**Results for crystals of space group R-3m that contain oxygen: formation energy, band gap and lattice parameter a**

For 7 crystals of space group R-3m that contain oxygen, the following table gives the formation energy, band gap and lattice parameter a as calculated with TM in VASP.

| crystal | formation energy (eV/atom) | band gap (eV) | a (Å) |
|---|---|---|---|
| LiInO2 | −1.86 | 2.41 | 3.18 |
| LaSiO | −2.19 | 0.51 | 3.95 |
| ScSiO | −2.15 | 0.25 | 3.61 |
| CoPdO2 | −0.98 | 0.00 | 2.83 |
| NiPdO2 | −0.73 | 0.00 | 2.85 |
| Sc2AsO | −2.04 | 0.00 | 3.50 |
| CuPdO2 | −0.46 | 0.00 | 2.92 |

The formation energy and the lattice parameter a largely run against each other: a higher formation energy usually comes with a smaller lattice parameter a. CuPdO2 and CoPdO2 go against this tendency: CuPdO2 has the higher formation energy (−0.46 eV/atom against −0.98 eV/atom), yet its lattice parameter a is larger (2.92 Å against 2.83 Å). The lattice parameter a is largest for LaSiO, at 3.95 Å, and smallest for CoPdO2, at 2.83 Å.